## Elastic constant C33, elastic constant C44 and density calculated for crystals of four elements

For 6 crystals of four elements we have calculated the elastic constant C33, elastic constant C44 and density with SevenNet-l3i5+D3(BJ), using SevenNet 0.13.0, and the results are collected in the following table.

```
crystal      structure  C33 (GPa)  C44 (GPa)  density (g/cm³)
ScAlGa2O6           R3        298      84.47              5.1
Sr2HfTiO6         P4mm        225      78.50              6.3
Y2ScAlN4         P-42m        147      51.96              4.2
AlGaCu2O4        P-3m1        542      29.78              5.7
LaScNb2O8          I-4        180      22.53              5.5
Zn4Cd3Se3S4        R3m        111      11.08              4.9
```

The highest elastic constant C33 in the table belongs to AlGaCu2O4 (542 GPa), the lowest to Zn4Cd3Se3S4 (111 GPa). The density tends to follow the elastic constant C33. Crystals whose elastic constant C33 is higher mostly show a higher density, though not in every case. The tendency does not hold for ScAlGa2O6 and Sr2HfTiO6. Here the crystal with the higher elastic constant C33, ScAlGa2O6 (298 GPa against 225 GPa), has the lower density: 5.1 g/cm³ against 6.3 g/cm³.